**Crystals of four elements compared by formation energy, volume per atom and bulk modulus**

Listed below are 15 crystals of four elements with their formation energy, volume per atom and bulk modulus, each worked out in the unnamed code with PBEsol.

| crystal | structure | formation energy (eV/atom) | volume per atom (Å³) | bulk modulus (GPa) |
|---|---|---|---|---|
| K3NaS2O8 | P-3m1 | −1.9483 | 14.5 | 34 |
| SiGeSn6O16 | Immm | −1.8195 | 11.2 | 205 |
| HfAlCN | R3m | −0.8871 | 10.6 | 230 |
| Hf3TaSiGe | Aem2 | −0.6949 | 17.8 | 163 |
| Mg3Zn2Hg3Se8 | Cmm2 | −0.6850 | 26.1 | 53 |
| Zn5HgSe2S4 | P3m1 | −0.6561 | 21.2 | 70 |
| BeCd5Se3S3 | P3m1 | −0.6045 | 24.5 | 59 |
| LiAgB2S4 | I-4 | −0.5788 | 15.1 | 89 |
| MgHg3S3O | P3m1 | −0.5590 | 22.3 | 64 |
| GaCd2AgSe4 | I-42m | −0.4879 | 26.2 | 56 |
| GaCuHg2Se4 | I-4 | −0.3319 | 24.9 | 60 |
| TaWMo2As4 | Pmm2 | −0.2700 | 16.1 | 201 |
| Al4Ga2Sb3P3 | Pm | −0.2384 | 24.4 | 66 |
| Al3Ga2InSb6 | Pm | −0.1033 | 29.8 | 51 |
| CdAu2GeTe4 | I-42m | −0.0729 | 30.9 | 52 |

If you sort the crystals by formation energy, the volume per atom generally climbs along with it, if not at every single step. TaWMo2As4 goes against this: its formation energy is higher than that of Mg3Zn2Hg3Se8 (−0.2700 eV/atom against −0.6850 eV/atom), yet its volume per atom is smaller (16.1 Å³ against 26.1 Å³). Hf3TaSiGe and Mg3Zn2Hg3Se8 have nearly the same formation energy (−0.6949 eV/atom and −0.6850 eV/atom), but their volume per atom differs clearly (17.8 Å³ against 26.1 Å³).